### Iron-doped crystals compared by substitution energy, distance to the site's neighbours and change in volume per atom

Below are 9 iron-doped crystals with their substitution energy, distance to the site's neighbours and change in volume per atom, all calculated with PBEsol using VASP.

```
crystal     crystal structure                                                               defect  substitution energy (eV)  mean distance to neighbours (Å)  change in volume (%)
TiMoN2               P6_3/mmc                                           Fe-doped, cell of 32 atoms                       2.5                             2.13                −1.103
Al2Ga2As3P                 Pm                                           Fe-doped, cell of 32 atoms                       2.0                             2.36                −0.485
MgZnO2                   P3m1                                           Fe-doped, cell of 32 atoms                       1.6                             1.97                 0.318
MgZn2O3                P6_3mc                                           Fe-doped, cell of 36 atoms                       1.5                             1.96                 0.306
AlGaPN                   P3m1                                           Fe-doped, cell of 36 atoms                       1.5                             2.17                −0.822
Pd                        fcc                                           Fe-doped, cell of 27 atoms                       1.0                             2.69                −1.003
NbCoSn                  I-4m2  Fe-doped, −1.5% biaxial strain in the (001) plane, cell of 24 atoms                       0.9                             2.53                 0.242
NiSi                    P2_13                                           Fe-doped, cell of 32 atoms                      −0.8                             2.35                −0.759
IrO2                 P4_2/mnm                                           Fe-doped, cell of 24 atoms                      −1.3                             1.91                −2.165
```

Sorting by change in volume per atom does not sort the crystals by distance to the site's neighbours in any clear way. Fe-doped Pd has the largest distance to the site's neighbours in the table, 2.69 Å. Fe-doped IrO2 has the smallest distance to the site's neighbours, 1.91 Å.